Below are r2SCAN values of band gap and surface energy for 6 films that contain oxygen, all calculated with the unnamed code.

```
crystal        crystal structure    film  band gap (eV)  surface energy (J/m²)
RbReO4(001)               I4_1/a   9.7 Å           4.78                   0.18
ThZrTiO6(010)                 Cm   3.9 Å           4.20                   0.93
GaHO2(010)                  Pnma   4.5 Å           3.45                   1.30
RuO2(110)                 rutile  12.6 Å           0.00                   1.41
SnO2(101)                 rutile  10.7 Å           1.29                   1.74
IrO2(101)                 rutile  10.3 Å           0.00                   2.00
```

A higher surface energy mostly goes with a smaller band gap, though not in every case. SnO2(101) runs against this trend: its surface energy is higher than that of RuO2(110) (1.74 J/m² against 1.41 J/m²), yet its band gap is larger (1.29 eV against 0.00 eV). The highest surface energy in the table belongs to IrO2(101) (2.00 J/m²), the lowest surface energy to RbReO4(001) (0.18 J/m²).